# Elastic constant C11, formation energy and bulk modulus of crystals of space group P3m1

Calculation setup: PET-OMat-S, code UPET 0.3.1. The table gives elastic constant C11, formation energy and bulk modulus for 12 crystals of space group P3m1.

| crystal | C11 (GPa) | formation energy (eV/atom) | bulk modulus (GPa) |
|---|---|---|---|
| TiNbN | 371 | −1.11 | 204.19 |
| AlWN2 | 334 | −0.70 | 234.81 |
| Cd6Te3Se2S | 62 | −0.52 | 39.66 |
| AuPdSn2 | 86 | −0.35 | 78.81 |
| Al3Sb2P | 97 | −0.23 | 55.66 |
| In3SbAs2 | 71 | −0.17 | 42.10 |
| HfSi3C4 | 365 | −0.11 | 178.54 |
| MnNiPt | 224 | −0.08 | 134.89 |
| Ni4Cu5Sn3 | 213 | −0.08 | 135.88 |
| GaInBi2 | 54 | 0.05 | 32.16 |
| Si2Pb | 89 | 0.27 | 48.99 |
| Si4Ge5Pb2C | 69 | 0.39 | 52.68 |

Bulk modulus tends to follow elastic constant C11: the entries with a higher elastic constant C11 mostly show a higher bulk modulus. Compare TiNbN with AlWN2: elastic constant C11 371 GPa against 334 GPa, so TiNbN has the higher elastic constant C11. Its bulk modulus, 204.19 GPa, is still lower than the 234.81 GPa of AlWN2. Bulk modulus ranges from 32.16 GPa for GaInBi2 to 234.81 GPa for AlWN2.